Results for germanium interstitials: maximum gap near the Fermi level and defect formation energy

Listed below are the maximum gap near the Fermi level and defect formation energy of 8 germanium interstitials, each computed at the PBEsol level with Quantum ESPRESSO.

\begin{tabular}{lrrrr}
\hline
crystal & crystal structure & defect & max. gap near the Fermi level (eV) & defect formation energy (eV) \\
\hline
SiGeSn2O8 & C2 & Ge interstitial, cell of 25 atoms & 1.51 & 0.7 \\
SiGeO4 & C222\_1 & Ge interstitial, cell of 25 atoms & 2.39 & 2.8 \\
Ge2SiN4 & Cc & Ge interstitial, cell of 29 atoms & 0.62 & 7.7 \\
Si3Ge3N8 & P-6 & Ge interstitial, cell of 29 atoms & 2.63 & 4.9 \\
SiGe5N8 & Pm & Ge interstitial, cell of 29 atoms & 1.63 & 4.5 \\
Mg4SiGeO8 & P3m1 & Ge interstitial, cell of 29 atoms & 1.41 & 4.4 \\
Si2GeN4 & P2\_1/m & Ge interstitial, cell of 29 atoms & 2.63 & 5.1 \\
Si13Ge & Cm & Ge interstitial, cell of 29 atoms & 0.38 & 3.3 \\
\hline
\end{tabular}

A comparison of the defect formation energy with the maximum gap near the Fermi level revealed no systematic connection for these crystals. Each defect was neutral, and its energy was computed for atoms exchanged with the pure elements.